Table of density and volume per atom for crystals that contain indium

This table gives density and volume per atom for 12 crystals that contain indium. None of these values are measured. They come from PBEsol calculations carried out in VASP. Keep in mind that the mean atomic mass is taken from the formula and is not an outcome of the calculations.

```
crystal        structure  density (g/cm³)  volume per atom (Å³)  mean atomic mass (u)
InCu2              P-3m1             8.74                15.328                  80.6
La2In8Ir          P4/mmm             8.57                24.473                 126.2
In2O3               Ia-3             7.01                13.156                  55.5
SrIn3         Cu3Au type             6.63                27.071                 108.0
Ga4In2Sb3N3           Cm             6.42                19.734                  76.3
InAlSb2           P4/mmm             6.29                25.428                  96.3
GaIn5Sb6              Pm             5.65                33.654                 114.5
In8Sb4As3P          P3m1             5.56                30.999                 103.8
Li2InBiS4           C2/m             4.95                19.535                  58.2
InB3As2P2             Cm             4.85                15.381                  44.9
YAlInP3             I4mm             4.55                19.692                  53.9
Cs2InAgCl4F2      I4/mmm             4.42                25.106                  66.8
```

Crystals with a higher mean atomic mass mostly have a larger volume per atom as well, though this is a tendency and not a strict rule. The trend does not hold for InCu2 and YAlInP3. The mean atomic mass is 80.6 u for InCu2 and 53.9 u for YAlInP3, while the volume per atom is 15.328 Å³ and 19.692 Å³ respectively, so the volume per atom of InCu2 is smaller.